Calculations with PBE in Quantum ESPRESSO supplied the density, volume per atom and band gap shown for the 8 crystals of space group R3m that contain sulfur in this table.

| crystal | density (g/cm³) | volume per atom (Å³) | band gap (eV) |
|---|---|---|---|
| Mg2Cd3S5 | 3.64 | 24.89 | 1.582 |
| Zn2Cd3S5 | 4.41 | 23.65 | 1.154 |
| KBS2 | 2.32 | 20.41 | 0.347 |
| Zn5Te2S3 | 4.73 | 23.83 | 0.250 |
| CuBS2 | 3.88 | 14.83 | 0.196 |
| ZnHgTeS | 6.30 | 28.07 | 0.000 |
| ZrAgS2 | 5.57 | 19.63 | 0.000 |
| Zn3Cd2TeS4 | 4.64 | 24.21 | 0.000 |

A mean band gap of 0.912 eV is found for the 3 crystals that contain cadmium, compared with 0.159 eV for all other entries. Sorting the table by density shows the band gap changing in the opposite direction in most cases, if not in all. Not every pair follows it, however. For Mg2Cd3S5 the density is 3.64 g/cm³ and for KBS2 it is 2.32 g/cm³, so Mg2Cd3S5 has the higher density, but its band gap of 1.582 eV is larger than the 0.347 eV found for KBS2.